For 8 crystals of space group Imm2, r2SCAN calculations in VASP yield the effective electron mass and minimum direct gap shown in the table. The formula alone sets the mean atomic mass, so this column is not a calculated result.

```
crystal	electron mass (mₑ)	mean atomic mass (u)	minimum direct gap (eV)
SiCO4	0.660	17.35	6.09
B3P2N	0.357	18.06	1.39
Si7Ge3	0.251	41.45	1.05
CsRbO2	0.618	62.59	2.23
GaIn2P3	0.093	65.38	1.27
Mg2Hg3O5	0.310	73.04	0.60
Ba3In2Se3O3	0.410	84.23	0.78
Cd5Hg2Te6Se	0.054	129.13	0.54
```

At 0.660 mₑ, the effective electron mass of SiCO4 is the largest in the set. Cd5Hg2Te6Se has the smallest, 0.054 mₑ. The minimum direct gap and the effective electron mass mostly increase together across the table. Compare GaIn2P3 and Mg2Hg3O5. The minimum direct gap of GaIn2P3 is larger, 1.27 eV against 0.60 eV, yet its effective electron mass of 0.093 mₑ is smaller than the 0.310 mₑ of Mg2Hg3O5. For the 4 crystals that contain oxygen, the effective electron mass averages 0.499 mₑ. The rest average 0.189 mₑ.